Calculated mean nearest-neighbour distance and surface energy for films with (110) faces that contain lithium

This table collects calculated mean nearest-neighbour distance and surface energy for 10 films with (110) faces that contain lithium, obtained with MACE-MPA-0 in MACE 0.3.16.

```
crystal	crystal structure	film	mean nearest-neighbour distance (Å)	surface energy (J/m²)
Li(110)	fcc	10.7 Å	2.9204	0.482
LiHg(110)	CsCl type	11.5 Å	2.8693	0.514
LiSc2Pt(110)	Heusler	4.7 Å	2.6875	0.984
Li3Au(110)	Fm-3m	11.0 Å	2.6679	0.540
Li2AlAg(110)	F-43m	8.8 Å	2.6557	0.784
LiGa2Pd(110)	Heusler	4.4 Å	2.6554	0.697
LiGa2Ru(110)	Heusler	6.4 Å	2.5684	0.932
LiCrRu2(110)	Heusler	6.2 Å	2.4730	1.843
LiTiO2(110)	P4/mmm	4.2 Å	1.9951	0.526
LiGaO2(110)	P4/mmm	4.2 Å	1.9827	0.243
```

The mean nearest-neighbour distance ranges from 1.9827 Å for LiGaO2(110) to 2.9204 Å for Li(110). In this table, the surface energy and the mean nearest-neighbour distance show no clear relation.